I have now computed density of states near the Fermi level and Fermi velocity for 18 crystals of space group P4/mmm with LDA, running SIESTA, and the results are collected in the following table. The starting point was a set of structures relaxed earlier with PBE. The column of mean atomic mass is derived from the formula of each crystal rather than calculated.

```
crystal,DOS within 0.2 eV of the Fermi level (states/eV per atom),mean Fermi velocity (×10⁵ m/s),mean atomic mass (u)
InAu,0.3,12.0,155.9
IrRu,0.9,6.7,146.6
ZnPt,0.2,11.2,130.2
InAg,0.4,11.8,111.3
AlPt,0.4,8.6,111.0
TiTaRu2,0.8,3.0,107.7
HfTi3,1.8,2.8,80.5
Fe2PdRu,1.1,2.9,79.8
TaNbC2,0.3,8.4,74.5
ZrHfN2,0.3,10.5,74.4
MnZn2Cu,0.5,5.1,62.3
Ti2AlAg,1.1,2.7,57.6
MnFeNi2,1.0,2.9,57.0
Ti2AlRh,1.1,2.8,56.4
Ti2AlGa,0.8,3.5,48.1
Ti2AlCo,1.3,1.7,45.4
Al2CoCu,0.5,4.3,44.1
Ti2CN,0.3,5.9,30.4
```

Among these results, Ti2AlCo has the lowest Fermi velocity (1.7 ×10⁵ m/s) and InAu the highest Fermi velocity (12.0 ×10⁵ m/s). As far as I can see, the density of states near the Fermi level tends to run against the Fermi velocity: where the Fermi velocity is higher, the density of states near the Fermi level is usually lower.

I note an exception in IrRu compared with Al2CoCu: its Fermi velocity is higher (6.7 ×10⁵ m/s versus 4.3 ×10⁵ m/s), while its density of states near the Fermi level is higher (0.9 states/eV per atom versus 0.5 states/eV per atom). For the 7 entries that contain titanium, I get a mean Fermi velocity of 3.2 ×10⁵ m/s. The other crystals give a mean of 7.7 ×10⁵ m/s.